For this table we took 10 films with (100) faces and ran r2SCAN calculations in the unnamed plane-wave code to get their maximum atomic spin moment, work function and density of states near the Fermi level. The structures we used had already been relaxed with PBE, a different method from the one used here.

```
crystal,crystal structure,film,max. spin moment of an atom (μB),work function (eV),DOS within 0.2 eV of the Fermi level (states/eV per atom)
Ni2CuPt(100),–,"9 Å, Cu at the surface",0.961,4.765,0.772
Ni3Pt(100),C2/m,8.5 Å,0.997,4.947,0.904
Ni2PdPt(100),–,"9 Å, Pd at the surface",1.066,4.890,0.924
V2SeO3(100),–,"9 Å, Se at the surface",1.210,5.480,0.303
Fe3C(100),–,"8 Å, Fe at the surface",2.894,4.007,0.602
FeCo5Ru(100),–,"8 Å, Ru at the surface",2.960,4.452,0.785
Fe7Ru2C3(100),–,"8 Å, Ru at the surface",3.002,4.239,0.614
FeNi(100),C2/m,16.5 Å,3.108,4.871,0.839
FeCo(100),Cmmm,9.9 Å,3.179,3.764,0.540
MnFeCo5(100),–,"8 Å, Mn at the surface",3.936,3.903,0.674
```

For maximum atomic spin moment, the range ran from 0.961 μB for Ni2CuPt(100) up to 3.936 μB for MnFeCo5(100). We saw maximum atomic spin moment run against work function in the main, so that a larger work function usually went with a smaller maximum atomic spin moment. Take V2SeO3(100) and Ni2CuPt(100). V2SeO3(100) had a larger work function (5.480 eV vs. 4.765 eV) but a larger maximum atomic spin moment (1.210 μB vs. 0.961 μB), which went against the trend. The work function alone did not settle the maximum atomic spin moment. Ni2PdPt(100) at 4.890 eV and FeNi(100) at 4.871 eV were close in work function, yet their maximum atomic spin moments were 1.066 μB and 3.108 μB. Among the 6 crystals that contain iron, the average maximum atomic spin moment was 3.180 μB, against 1.058 μB among all the others.